In this section I turn to 16 films that contain calcium. Their ionisation energy, surface energy and band gap, as listed below, come from calculations with PBE that I carried out in GPAW 26.7.0.

```
crystal,crystal structure,film,ionisation energy (eV),surface energy (J/m²),band gap (eV)
CaAl2SiPb(11-20),P3m1,8.7 Å,3.7,0.545,0.21
CaZrBi2(11-20),R-3m,4.3 Å,4.3,0.564,0.65
CaGa2Sb2(11-20),R-3m,4.4 Å,4.3,0.455,0.85
CaZrSb2(11-20),R-3m,4.2 Å,4.6,0.646,0.87
CaZn2As2(11-20),P-3m1,8.4 Å,4.2,0.600,0.90
CaZn2Sb2(11-20),P-3m1,4.5 Å,4.6,0.391,1.29
CaMgS2(10-10),R-3m,6.7 Å,5.1,0.881,1.84
CaO(110),rock salt,10.2 Å,3.7,1.460,2.21
Ca2TeSe(11-20),R-3m,4.4 Å,4.9,0.520,2.41
CaV2O6(010),C2/m,3.7 Å,7.2,0.337,2.56
Cs2CaZnBr6(110),Fm-3m,15.7 Å,6.4,0.187,2.66
CaTa2O6(100),P4_2/mnm,7.4 Å,7.6,0.729,3.17
CaIF(11-20),P6_3/mmc,11.0 Å,5.8,0.118,3.70
CaWO4(001),I4_1/a,8.6 Å,7.6,0.414,3.93
CaClF(11-20),P6_3/mmc,7.8 Å,7.0,0.428,5.29
CaF2(111),fluorite,12.7 Å,8.0,0.433,6.63
```

By and large, ionisation energy and band gap move in the same direction in this table. A counterexample: CaZrSb2(11-20) (ionisation energy 4.6 eV, band gap 0.87 eV) and CaO(110) (ionisation energy 3.7 eV, band gap 2.21 eV). The ionisation energy of CaZrSb2(11-20) is higher, yet its band gap is smaller.